For each of 11 films that contain silicon, the following table gives the work function and density of states near the Fermi level as calculated with LDA in CP2K. Structural relaxation had been carried out separately with PBEsol, prior to the calculations reported here.

```
crystal        crystal structure                     film  work function (eV)  DOS within 0.2 eV of the Fermi level (states/eV per atom)
NiSi2(311)                     –  15 Å, Si at the surface               5.011                                                        0.2
Si9C(100)                   Imm2                    7.3 Å               4.924                                                        0.3
Si5Ge3C2(100)               Imm2                    5.2 Å               4.817                                                        0.3
NiSi(010)                   Pmmn                    9.8 Å               5.028                                                        0.4
Ni2SiGe(110)                Pmm2                    6.8 Å               4.836                                                        0.4
VSiC2(11-20)                P3m1                    4.7 Å               4.856                                                        0.4
ZrTiSi2(100)              Pmn2_1                    5.6 Å               4.145                                                        0.6
CoNiSiGe(100)               P2_1                    4.5 Å               4.761                                                        0.7
TiSi2(001)                  Fddd                    4.3 Å               4.221                                                        0.8
Cr4AlSi(110)                   –   8 Å, Si at the surface               4.771                                                        0.8
TiNiSi(010)                 Pnma                    5.4 Å               4.638                                                        1.3
```

The lowest density of states near the Fermi level is found for NiSi2(311) (0.2 states/eV per atom), the highest density of states near the Fermi level for TiNiSi(010) (1.3 states/eV per atom). There is a general tendency for the density of states near the Fermi level to be lower where the work function is larger. Compared with Si5Ge3C2(100), NiSi(010) has a larger work function (5.028 eV vs. 4.817 eV) and still a higher density of states near the Fermi level (0.4 states/eV per atom vs. 0.3 states/eV per atom), contrary to the trend. Averaged over the 3 entries that contain titanium, the density of states near the Fermi level is 0.9 states/eV per atom, whereas the remaining crystals average 0.4 states/eV per atom.